### Densities of states near the Fermi level for a set of crystals that contain tungsten

Listed below are 12 crystals that contain tungsten with their densities of states near the Fermi level. These are calculated values, obtained with r2SCAN in VASP. The calculations used crystal structures that had previously been relaxed with PBEsol. I should add that the mean atomic mass comes from the formula, not from the calculations.

| crystal | structure | DOS within 0.2 eV of the Fermi level (states/eV per atom) | mean atomic mass (u) |
|---|---|---|---|
| WMo2N | P6_3/mmc | 0.616 | 97.4 |
| Nb3W2 | Fmmm | 0.749 | 129.3 |
| TaW2N3 | P-3m1 | 0.466 | 98.4 |
| TaWMoP3 | P3m1 | 0.427 | 92.3 |
| W2MoN3 | P-6m2 | 0.533 | 84.3 |
| W3SiC4 | P-43m | 0.468 | 78.5 |
| Ta2NbWC4 | R3m | 0.332 | 85.8 |
| Co2WSi | Heusler | 0.365 | 82.4 |
| W2S3O3 | Cmmm | 0.266 | 64.0 |
| Ta2NbWP4 | P3m1 | 0.283 | 95.3 |
| ZrTiW2N4 | Pmm2 | 0.456 | 70.3 |
| ZrWTe8 | P422 | 0.263 | 129.6 |

The mean atomic mass does not follow the density of states near the Fermi level in any clear way here.